**Table of lattice parameter b, lattice parameter c, density and mean nearest-neighbour distance for crystals of space group F222**

The table lists lattice parameter b, lattice parameter c, density and mean nearest-neighbour distance for 12 crystals of space group F222, calculated with PBE in GPAW 26.7.0.

```
crystal,b (Å),c (Å),density (g/cm³),mean nearest-neighbour distance (Å)
GaIn3Te2Se2,11.65,11.76,5.702,2.9073
Cd2CuAuPb2,10.10,10.23,10.759,2.9060
ZnCdBi4,12.36,12.64,8.367,2.8851
ScVAl2Sb2,9.17,9.38,5.653,2.7941
ZnCdSb4,11.93,12.31,6.069,2.7936
Sc2Ta2GaAs,8.92,9.31,9.015,2.7325
TiAl4W,8.39,9.11,5.872,2.6890
ZrNbSi4,8.53,8.83,5.255,2.6096
HfWSi4,8.60,8.67,8.759,2.5535
ZnCdAs4,10.93,11.49,5.492,2.5319
TiMoSi4,8.28,8.58,5.100,2.5208
ZnCdP4,10.39,11.04,4.008,2.3268
```

For the lattice parameter c, the two ends of the table are TiMoSi4 at 8.58 Å and ZnCdBi4 at 12.64 Å. In most pairs, the crystal with the larger lattice parameter c also has the larger lattice parameter b. Compare TiAl4W with HfWSi4. With 9.11 Å, TiAl4W has a larger lattice parameter c than HfWSi4 (8.67 Å), and still its lattice parameter b of 8.39 Å is smaller than that of HfWSi4, which is 8.60 Å. Replacing one element by its heavier group neighbours, as in ZnCdP4 11.04 Å, ZnCdAs4 11.49 Å, ZnCdSb4 12.31 Å, ZnCdBi4 12.64 Å, increases the lattice parameter c each time. For the 4 crystals that contain zinc, the mean lattice parameter c is 11.87 Å. For all other crystals it is 9.48 Å.